## Elastic constant C13, longitudinal speed of sound and maximum zone-centre phonon frequency without LO shift for a set of crystals of space group P3m1 that contain silver

The following table gives calculated values for 9 crystals of space group P3m1 that contain silver: the elastic constant C13, longitudinal speed of sound and maximum zone-centre phonon frequency without LO shift, obtained with MACE-MPA-0 in MACE 0.3.16.

| crystal | C13 (GPa) | longitudinal speed of sound (km/s) | max. phonon at Γ, no LO shift (cm⁻¹) |
|---|---|---|---|
| CuAgIrRu | 96 | 4.4 | 196 |
| CuAgIrMo | 91 | 4.2 | 197 |
| Co3Ag2Ru | 85 | 4.9 | 243 |
| AlCoAg | 72 | 4.6 | 235 |
| Al3CoAg2 | 68 | 4.8 | 293 |
| InNiAg | 66 | 3.8 | 166 |
| InCuAg2 | 61 | 3.3 | 182 |
| In3NiAg | 51 | 3.5 | 178 |
| CuAgSnBi | 39 | 2.9 | 149 |

No crystal in the table has a maximum zone-centre phonon frequency without LO shift above that of Al3CoAg2, which is 293 cm⁻¹, and none has one below that of CuAgSnBi, which is 149 cm⁻¹. There is a general trend in the table. When the maximum zone-centre phonon frequency without LO shift is higher, the longitudinal speed of sound is in most cases higher as well.

An exception can be seen in InCuAg2 and InNiAg. With a maximum zone-centre phonon frequency without LO shift of 182 cm⁻¹ against 166 cm⁻¹, InCuAg2 has the higher maximum zone-centre phonon frequency without LO shift, and still its longitudinal speed of sound is lower: 3.3 km/s against 3.8 km/s for InNiAg. The 3 crystals that contain cobalt have a mean maximum zone-centre phonon frequency without LO shift of 257 cm⁻¹. For the others, the mean is 178 cm⁻¹.